I have now computed formation energy, mean nearest-neighbour distance and density for 8 crystals that contain nickel with LDA, running VASP, and the results are collected in the following table. I list the mean atomic mass for reference. It comes from the chemical formula, not from the calculations.

```
crystal,formation energy (eV/atom),mean nearest-neighbour distance (Å),density (g/cm³),mean atomic mass (u)
FeCo2NiB4 (Pm),-0.494,1.94,7.7,34
HfCoNiSi2 (C2/m),-0.840,2.33,9.1,70
GaInNi4 (P-6m2),-0.189,2.38,9.6,70
TiNi2PdGe4 (Pm),-0.340,2.41,8.0,70
NiSiAs (half-Heusler),-0.197,2.42,6.1,54
Al2Ni4BiSb (Pm),-0.291,2.45,8.9,77
LiGa2Ni (Heusler),-0.453,2.49,7.2,51
Fe2Ni2Pd3Ir (Pmmm),0.029,2.57,12.3,93
```

On the whole, a higher mean atomic mass is mostly found in the crystals whose density is higher. The trend does not hold for FeCo2NiB4 and NiSiAs. Although the density of FeCo2NiB4 is higher (7.7 g/cm³ compared with 6.1 g/cm³), its mean atomic mass of 34 u is lower than the 54 u of NiSiAs. I find NiSiAs to be the less dense crystal despite its heavier atoms. Each atom takes up more room (14.6 Å³ for NiSiAs, 7.4 Å³ for FeCo2NiB4), and because density is the mean atomic mass divided by the volume per atom, the extra room outweighs the extra mass. Fe2Ni2Pd3Ir comes out with the highest density in the table, 12.3 g/cm³, while the lowest density, 6.1 g/cm³, belongs to NiSiAs. LDA usually gives volumes slightly smaller than measured, and so densities slightly too high. Some of these crystals exist only on paper, and calculations of this kind cannot show whether each of them can be made.